Listed here are the distance to the site's neighbours and change in volume per atom of 14 point defects in crystals that contain lutetium. All values were obtained from r2SCAN calculations run in VASP 6.6.1.

```json
[
  {"crystal": "LuAl3O6", "crystal structure": "R3", "defect": "In-doped, cell of 40 atoms", "mean distance to neighbours (Å)": 2.191, "change in volume (%)": -0.18},
  {"crystal": "LuNi2B2C", "crystal structure": "I4/mmm", "defect": "25% Cu", "mean distance to neighbours (Å)": 2.155, "change in volume (%)": 1.70},
  {"crystal": "LuH2", "crystal structure": "fluorite", "defect": "Ti-doped, cell of 24 atoms", "mean distance to neighbours (Å)": 2.011, "change in volume (%)": -4.36},
  {"crystal": "LuScTa2O8", "crystal structure": "P2", "defect": "Mo-doped, cell of 24 atoms", "mean distance to neighbours (Å)": 1.991, "change in volume (%)": -0.54},
  {"crystal": "LuBi", "crystal structure": "rock salt", "defect": "25% Hf", "mean distance to neighbours (Å)": 3.065, "change in volume (%)": -4.56},
  {"crystal": "LuScB2S6", "crystal structure": "R-3", "defect": "Pb-doped, cell of 40 atoms", "mean distance to neighbours (Å)": 2.819, "change in volume (%)": 1.36},
  {"crystal": "LuIr", "crystal structure": "CsCl type", "defect": "6.25% Sc", "mean distance to neighbours (Å)": 2.853, "change in volume (%)": -0.57},
  {"crystal": "LuAl2BiO6", "crystal structure": "R3", "defect": "Ge-doped, cell of 40 atoms", "mean distance to neighbours (Å)": 2.161, "change in volume (%)": -0.77},
  {"crystal": "LuYN2", "crystal structure": "P-3m1", "defect": "5.56% S", "mean distance to neighbours (Å)": 2.616, "change in volume (%)": 2.23},
  {"crystal": "LuVO4", "crystal structure": "I4_1/a", "defect": "Sc-doped, cell of 24 atoms", "mean distance to neighbours (Å)": 2.263, "change in volume (%)": -1.96},
  {"crystal": "RbLuO2", "crystal structure": "R-3m", "defect": "25% Hf", "mean distance to neighbours (Å)": 2.145, "change in volume (%)": -2.04},
  {"crystal": "Lu4S5O", "crystal structure": "C2", "defect": "20% As", "mean distance to neighbours (Å)": 2.866, "change in volume (%)": 2.70},
  {"crystal": "LuTlSe2", "crystal structure": "R-3m", "defect": "7.14% P", "mean distance to neighbours (Å)": 2.758, "change in volume (%)": -1.40},
  {"crystal": "LuInAu2", "crystal structure": "Heusler", "defect": "Al-doped, cell of 32 atoms", "mean distance to neighbours (Å)": 2.792, "change in volume (%)": -0.89}
]
```

Within this table, change in volume per atom cannot be predicted from distance to the site's neighbours in any evident way.